Table of band gap and volume per atom for crystals that contain yttrium

The values below are band gap and volume per atom of 9 crystals that contain yttrium, computed with AM05 as implemented in SIESTA 5.4.2.

```
crystal	structure	band gap (eV)	volume per atom (Å³)
YSc3GaInN6	Cm	1.1	11.826
YScTa2O8	P2	4.1	12.019
YTaO4	P2/c	4.0	12.151
YScAlN3	P3m1	0.2	11.300
YCu5	P6/mmm	0.0	14.178
YNbO4	Cmmm	2.2	13.174
YS	rock salt	0.0	20.403
Li2LaYCu4P4	P-3m1	0.0	15.046
YZrHfTi	Cm	0.0	22.618
```

Most crystals with a larger volume per atom show a smaller band gap, although the pattern is not strict. YTaO4 has a larger volume per atom than YScAlN3 (12.151 Å³ against 11.300 Å³), yet its band gap is larger: 4.0 eV against 0.2 eV. In volume per atom, YSc3GaInN6 and YScTa2O8 are close, at 11.826 Å³ and 12.019 Å³, yet in band gap they are well apart, at 1.1 eV and 4.1 eV.